## Crystals that contain oxygen compared by band gap and formation energy

We calculate the band gap and formation energy of 8 crystals that contain oxygen. We use PBEsol and run the calculations in CP2K 2026.2. The table below shows the results.

```json
[
  {"crystal": "ZnGeO2", "structure": "Cmc2_1", "band gap (eV)": 1.16, "formation energy (eV/atom)": -1.189},
  {"crystal": "SiGe3O8", "structure": "Imm2", "band gap (eV)": 1.72, "formation energy (eV/atom)": -1.888},
  {"crystal": "HfTi2Pb3O9", "structure": "Pmm2", "band gap (eV)": 1.99, "formation energy (eV/atom)": -2.506},
  {"crystal": "AlInO3", "structure": "R32", "band gap (eV)": 2.25, "formation energy (eV/atom)": -2.230},
  {"crystal": "SnSiO4", "structure": "R-3m", "band gap (eV)": 2.46, "formation energy (eV/atom)": -1.839},
  {"crystal": "LaScTa2O8", "structure": "Cm", "band gap (eV)": 3.36, "formation energy (eV/atom)": -3.253},
  {"crystal": "LuScTa2O8", "structure": "Cm", "band gap (eV)": 3.64, "formation energy (eV/atom)": -3.236},
  {"crystal": "SiO2", "structure": "P4_12_12", "band gap (eV)": 6.04, "formation energy (eV/atom)": -2.758}
]
```

Crystals with a higher formation energy mostly have a smaller band gap. HfTi2Pb3O9 has a formation energy of -2.506 eV/atom and a band gap of 1.99 eV. SnSiO4 has a higher formation energy, -1.839 eV/atom. Its band gap, 2.46 eV, is nonetheless larger. This pair goes against the trend. Another exception comes from SiO2 and LaScTa2O8. The formation energy of SiO2 is -2.758 eV/atom, and that of LaScTa2O8 is -3.253 eV/atom. So SiO2 has the higher formation energy. Still, its band gap of 6.04 eV is larger than the 3.36 eV of LaScTa2O8. ZnGeO2 has the highest formation energy in the table, at -1.189 eV/atom. LaScTa2O8 has the lowest, at -3.253 eV/atom.

Keep in mind that calculations of this kind cannot tell us whether every crystal here can be made. Some are only known on paper.